The following table holds calculated density of states near the Fermi level, work function and mean nearest-neighbour distance for 8 films with (111) faces that contain zinc. The calculations used PBEsol and were run in GPAW.

<table>
<tr><th>crystal</th><th>crystal structure</th><th>film</th><th>DOS within 0.2 eV of the Fermi level (states/eV per atom)</th><th>work function (eV)</th><th>mean nearest-neighbour distance (Å)</th></tr>
<tr><td>Li2ZnCd(111)</td><td>–</td><td>8 Å, Zn at the surface</td><td>0.482</td><td>2.76</td><td>2.7092</td></tr>
<tr><td>Li4Zn3Cd(111)</td><td>–</td><td>14 Å, Cd at the surface</td><td>0.425</td><td>3.94</td><td>2.6056</td></tr>
<tr><td>TiZn3(111)</td><td>Cu3Au type</td><td>17.8 Å</td><td>0.764</td><td>3.98</td><td>2.6751</td></tr>
<tr><td>LiZn(111)</td><td>–</td><td>14 Å, Zn at the surface</td><td>0.402</td><td>4.07</td><td>2.5697</td></tr>
<tr><td>Zn2Ga4Au3(111)</td><td>–</td><td>10 Å, Zn at the surface</td><td>0.381</td><td>4.22</td><td>2.5788</td></tr>
<tr><td>Li4Zn3Al(111)</td><td>–</td><td>14 Å, Al at the surface</td><td>0.338</td><td>4.27</td><td>2.5912</td></tr>
<tr><td>Li4Zn3Ga(111)</td><td>–</td><td>14 Å, Ga at the surface</td><td>0.309</td><td>4.37</td><td>2.5796</td></tr>
<tr><td>Nb9Zn2Sn(111)</td><td>–</td><td>7 Å, Zn at the surface</td><td>1.407</td><td>4.72</td><td>2.8295</td></tr>
</table>

The mean nearest-neighbour distance ranges from 2.5697 Å for LiZn(111) to 2.8295 Å for Nb9Zn2Sn(111). On the whole, a higher density of states near the Fermi level goes with a larger mean nearest-neighbour distance. LiZn(111) and Li4Zn3Al(111) go against this tendency: LiZn(111) has the higher density of states near the Fermi level of the two (0.402 states/eV per atom against 0.338 states/eV per atom), yet its mean nearest-neighbour distance, 2.5697 Å, is smaller than that of Li4Zn3Al(111), 2.5912 Å.